Calculated density of states near the Fermi level and work function of 8 films that contain copper are given below. Method: PBE+D4. Program: VASP 6.6.1. All crystal structures come from a prior relaxation with PBEsol.

```
crystal        crystal structure                    film  DOS within 0.2 eV of the Fermi level (states/eV per atom)  work function (eV)
BaInCuH6(110)              F-43m                   8.1 Å                                                       0.19               3.768
SrCu2N2(110)                P2/m                  12.5 Å                                                       0.73               2.887
LaInCu2(110)             Heusler                   4.8 Å                                                       0.67               2.749
Cu3SO2(101)                    –   8 Å, S at the surface                                                       0.40               5.271
ZnCuS2(11-20)               P3m1                   7.3 Å                                                       0.48               5.818
CuO(101)                       –   8 Å, O at the surface                                                       0.70               5.342
Cu3SeO2(101)                   –  8 Å, Se at the surface                                                       0.42               4.880
CuS(0001)               P6_3/mmc                  13.5 Å                                                       0.22               3.660
```

The data show no clear dependence of density of states near the Fermi level on work function. Although Cu3SO2(101) and CuO(101) are nearly equal in work function, at 5.271 eV and 5.342 eV, their density of states near the Fermi level differs clearly, at 0.40 states/eV per atom and 0.70 states/eV per atom.